We report here the c-axis product of resistivity and mean free path and maximum atomic spin moment of 9 crystals of two elements, as calculated at the PBEsol level in VASP 6.6.1.

| crystal | c-axis product of resistivity and mean free path (×10⁻¹⁶ Ω m²) | max. spin moment of an atom (μB) |
|---|---|---|
| CoRu2 (P6_3/mmc) | 5.3 | 1.0 |
| CoOs (P-3m1) | 5.4 | 1.4 |
| CoRh (P4/nmm) | 5.9 | 1.6 |
| Co3Ir (P4/mmm) | 6.2 | 1.7 |
| Ni3Pd (P4/mmm) | 6.6 | 0.7 |
| CoOs (P-6m2) | 7.9 | 1.7 |
| CoRu (P-6m2) | 7.9 | 1.7 |
| TiAg (I4_1/amd) | 9.1 | 1.0 |
| NiCu (WC type) | 10.6 | 0.1 |

Within this set, the maximum atomic spin moment does not vary with the c-axis product of resistivity and mean free path in any systematic way. NiCu shows the largest c-axis product of resistivity and mean free path (10.6 ×10⁻¹⁶ Ω m²) and CoRu2 the smallest (5.3 ×10⁻¹⁶ Ω m²). Crystals that contain cobalt, of which there are 6, show a mean c-axis product of resistivity and mean free path of 6.4 ×10⁻¹⁶ Ω m², against 8.8 ×10⁻¹⁶ Ω m² for the rest of the table.